Below are calculated elastic constant C12 and volume per atom for 10 crystals of three elements. The calculations used PBEsol and ran in VASP.

| crystal | structure | C12 (GPa) | volume per atom (Å³) |
|---|---|---|---|
| InAgO | P4/mmm | 78.4 | 17.0 |
| AlRh2Ir | P4/mmm | 121.0 | 13.6 |
| Ga5InSb6 | P3m1 | 33.2 | 29.6 |
| CsAuCl3 | I4/mmm | 18.6 | 29.0 |
| YH2Cl | P6/mmm | 33.8 | 16.3 |
| Cu3SbTe4 | I-42m | 49.9 | 27.2 |
| Ti2SiGe | P-6m2 | 92.4 | 16.9 |
| Cs2PdC2 | P-3m1 | 18.1 | 28.4 |
| YAlGe | I4_1md | 59.1 | 20.4 |
| SrCu2Ge2 | I4/mmm | 24.6 | 18.0 |

The elastic constant C12 ranges from 18.1 GPa for Cs2PdC2 up to 121.0 GPa for AlRh2Ir. There is a clear trend. A higher elastic constant C12 tends to come with a smaller volume per atom. A few crystals may break it. Not every crystal fits. InAgO has a higher elastic constant C12 than YH2Cl, 78.4 GPa against 33.8 GPa. Yet its volume per atom is larger, 17.0 Å³ against 16.3 Å³.